Results for point defects in crystals that contain aluminium: maximum shift of a host atom, maximum atomic spin moment and outward shift of the neighbours

The following 9 point defects in crystals that contain aluminium were calculated with PBEsol. The program was VASP 6.6.1. The table shows their maximum shift of a host atom, maximum atomic spin moment and outward shift of the neighbours.

| crystal | crystal structure | defect | max. shift of a host atom (Å) | max. spin moment of an atom (μB) | mean outward shift of neighbours (Å) |
|---|---|---|---|---|---|
| Al6InP7 | R3m | Al vacancy (site 3 of 6), cell of 41 atoms | 0.13 | 0.2 | -0.11 |
| Al2GaN3 | Cm | N vacancy (site 2 of 6), cell of 35 atoms | 0.07 | 0.1 | -0.01 |
| K2NaAlF6 | Fm-3m | Al vacancy, cell of 39 atoms | 0.45 | 0.4 | 0.01 |
| AlBN2 | P3m1 | N vacancy (next to 1 B), −1% biaxial strain in the (0001) plane, cell of 35 atoms | 0.17 | 0.2 | 0.17 |
| Na2AlGaO4 | Pc | Ga vacancy, cell of 31 atoms | 0.33 | 0.5 | 0.19 |
| ScAl3O6 | R3 | Al vacancy (site 2 of 3), cell of 39 atoms | 0.26 | 0.3 | 0.20 |
| Al2GaSb3 | P3m1 | Sb-on-Al antisite (site 4 of 4), cell of 36 atoms | 0.32 | 0.0 | 0.26 |
| Al2GaInN4 | Pm | Al vacancy (site 1 of 2), cell of 31 atoms | 0.37 | 0.4 | 0.33 |
| Li2AlFeO4 | Pmn2_1 | O vacancy (site 1 of 3), cell of 31 atoms | 1.05 | 3.8 | 0.49 |

On the whole, the outward shift of the neighbours is larger where the maximum shift of a host atom is larger. This is a tendency, not a law. Compare the Al vacancy in K2NaAlF6 and the Al vacancy in ScAl3O6. The maximum shift of a host atom of the Al vacancy in K2NaAlF6 is larger, at 0.45 Å against 0.26 Å. Yet its outward shift of the neighbours is smaller: 0.01 Å against 0.20 Å. The outward shift of the neighbours reaches its maximum for the O vacancy in Li2AlFeO4 and its minimum for the Al vacancy in Al6InP7. The two values are 0.49 Å and -0.11 Å.